A look at crystals that contain yttrium through their transverse speed of sound and Young's modulus

For 12 crystals that contain yttrium, we calculated the transverse speed of sound and Young's modulus with PBE, using the unnamed plane-wave code. The results are collected in the table that follows.

```
crystal	structure	transverse speed of sound (km/s)	Young's modulus (GPa)
YHO2	Pmn2_1	3.6	139.8
Y2BiSb	P4/mmm	2.2	84.7
YBi	rock salt	2.0	77.3
Y2Sc3In3N8	Pmm2	4.1	259.4
Y2ScAlO6	R3	3.9	185.3
YIn2N3	P-3m1	3.4	213.2
Y2CN	R-3m	3.7	186.6
Y2HfGeO7	Cm	2.8	108.5
YSb	rock salt	2.5	90.3
YSc2In2N5	Immm	4.2	269.1
Y2O3	C2/m	3.4	164.7
YSn3	Cu3Au type	1.5	44.4
```

Crystals with a higher transverse speed of sound tend to have a higher Young's modulus as well. One exception is Y2ScAlO6. Its transverse speed of sound of 3.9 km/s is higher than the 3.4 km/s of YIn2N3, but its Young's modulus, at 185.3 GPa, is lower than that of YIn2N3, at 213.2 GPa. Of the crystals in the table, 3 contain indium. Their mean Young's modulus is 247.2 GPa, against 120.2 GPa for the others.